### Summary of lattice parameter c, band gap and mean nearest-neighbour distance in crystals with the rutile structure that contain oxygen

For 8 crystals with the rutile structure that contain oxygen, we calculated the lattice parameter c, band gap and mean nearest-neighbour distance with AM05, using VASP 6.6.1, and collect the results here. Mean atomic mass is set by the formula alone and is not a calculated quantity.

| crystal | c (Å) | mean atomic mass (u) | band gap (eV) | mean nearest-neighbour distance (Å) |
|---|---|---|---|---|
| SnO2 | 3.2112 | 50 | 0.92 | 2.07 |
| NbO2 | 2.9044 | 42 | 0.00 | 2.03 |
| WO2 | 2.6690 | 72 | 0.00 | 1.97 |
| TiO2 | 2.9428 | 27 | 1.81 | 1.95 |
| RuO2 | 3.0868 | 44 | 0.00 | 1.93 |
| VO2 | 2.8091 | 28 | 0.00 | 1.91 |
| GeO2 | 2.9068 | 35 | 1.35 | 1.90 |
| SiO2 | 2.6799 | 20 | 5.41 | 1.77 |

Down the group, the band gap falls at every step: SiO2 5.41 eV, GeO2 1.35 eV, SnO2 0.92 eV. Broadly, a larger band gap goes with a lower mean atomic mass in this set. Despite a band gap of 0.92 eV, larger than the 0.00 eV of VO2, SnO2 has a mean atomic mass of 50 u, which is higher than the 28 u of VO2.

The band gaps here come from AM05, which usually gives values smaller than measured ones.